The table lists the effective electron mass, effective hole mass and band gap of 15 crystals of three elements, calculated with RPBE in GPAW. Before these calculations, the structures had been relaxed with another method, PBEsol. One column is not a calculated result: the mean atomic mass, which is fixed by the formula.

```
crystal   structure  electron mass (mₑ)  hole mass (mₑ)  mean atomic mass (u)  band gap (eV)
SiGeO4       P2_1/c               0.354            1.28                    27           2.85
AlInO3          R3c               0.294            2.69                    38           2.58
LuGaO3     P6_3/mmc               0.331            1.18                    59           2.53
InPS4           I-4               0.395            0.83                    46           2.48
GaAlN2           C2               0.248            0.48                    31           2.28
MgZnSe2         R3m               0.146            0.34                    62           1.85
GeSeS            C2               0.659            0.59                    61           1.84
TiGeO4      P-42_1m               1.451            1.71                    31           1.61
LaPS4           I-4               0.473            0.88                    50           1.55
ZnCd2Te3     Cmc2_1               0.085            0.22                   112           1.04
ZnSnP2        I-42d               0.085            0.17                    62           1.02
BPC2         P222_1               0.391            0.29                    16           0.73
AlInAs2         R3m               0.059            0.13                    73           0.72
In2SeS       Pmn2_1               0.224            0.31                    85           0.65
Li6AsN        P-6m2               0.433            0.43                    16           0.55
```

Looking at the effective hole mass column, the largest value belongs to AlInO3 (2.69 mₑ) and the smallest to AlInAs2 (0.13 mₑ). In most cases, a crystal with a larger effective hole mass also has a larger band gap. Against this tendency, TiGeO4 has a larger effective hole mass than InPS4 (1.71 mₑ against 0.83 mₑ) and still a smaller band gap (1.61 eV against 2.48 eV). Splitting the table, the 4 crystals that contain oxygen give a mean effective hole mass of 1.71 mₑ and the remaining ones 0.42 mₑ.